### Crystals of space group C2 compared by volume per atom, density and formation energy

We take 11 crystals of space group C2 and compare their volume per atom, density and formation energy, calculated with SevenNet-l3i5 using SevenNet. The mean atomic mass is not a calculated result. It follows directly from the formula.

| crystal | volume per atom (Å³) | density (g/cm³) | mean atomic mass (u) | formation energy (eV/atom) |
|---|---|---|---|---|
| HfSi2O6 | 16.250 | 3.754 | 36.74 | −2.968 |
| Ti3SiO8 | 22.502 | 1.843 | 24.97 | −2.963 |
| ZrSi2O6 | 16.592 | 2.707 | 27.04 | −2.902 |
| KLiTa2O6 | 14.286 | 5.857 | 50.39 | −2.639 |
| Si2GeO6 | 13.650 | 3.039 | 24.98 | −2.388 |
| Zr2HfTiS4O4 | 18.311 | 4.542 | 50.09 | −2.144 |
| SiCO4 | 14.032 | 2.053 | 17.35 | −1.888 |
| AlInHgSe2S2 | 26.656 | 5.023 | 80.64 | −0.612 |
| AlGa3Ag4S8 | 22.069 | 4.346 | 57.76 | −0.579 |
| AlGa3Ag4Se8 | 25.747 | 5.238 | 81.21 | −0.497 |
| AlGa3Ag4Te8 | 31.694 | 5.529 | 105.53 | −0.314 |

A higher mean atomic mass usually comes with a larger volume per atom here, with some exceptions. Take KLiTa2O6 and Ti3SiO8: the mean atomic mass is higher for KLiTa2O6 (50.39 u against 24.97 u), but the volume per atom is smaller (14.286 Å³ against 22.502 Å³). Ti3SiO8 and Si2GeO6 match in mean atomic mass, 24.97 u to 24.98 u, yet differ clearly in volume per atom, 22.502 Å³ to 13.650 Å³. Swap one element for the next one down the group and the volume per atom goes up: AlGa3Ag4S8 22.069 Å³, AlGa3Ag4Se8 25.747 Å³, AlGa3Ag4Te8 31.694 Å³.